What follows is a table of 8 crystals of space group P31m that contain tellurium, each given with its formation energy and lattice parameter a. None of these figures was measured: they come from calculations with PET-OMat-S, carried out in UPET.

| crystal | formation energy (eV/atom) | a (Å) |
|---|---|---|
| Mg5CdTe5Se | -0.859 | 7.91 |
| Mg5CdTe6 | -0.811 | 8.01 |
| Mg3ZnCd2Te6 | -0.670 | 7.95 |
| Mg3Zn2CdTe6 | -0.667 | 7.85 |
| Cd6Te5Se | -0.484 | 8.02 |
| Be5CdTe6 | -0.366 | 7.12 |
| Pb6Te3SeS2 | -0.363 | 9.21 |
| Cd2BiAsTe6 | -0.077 | 7.15 |

Of all the entries, Pb6Te3SeS2 shows the largest lattice parameter a and Be5CdTe6 the smallest: 9.21 Å against 7.12 Å. In this table, the formation energy and the lattice parameter a show no clear relation to each other.

A close match in formation energy does not guarantee a close match in lattice parameter a. Be5CdTe6 and Pb6Te3SeS2 lie at -0.366 eV/atom and -0.363 eV/atom in the one, yet at 7.12 Å and 9.21 Å in the other. For the 3 members of the table that contain selenium, the mean lattice parameter a comes to 8.38 Å. The other crystals reach a mean of 7.62 Å.

Not every crystal in this list is known to be obtainable, and calculations of this sort cannot decide the question. A few exist only on paper.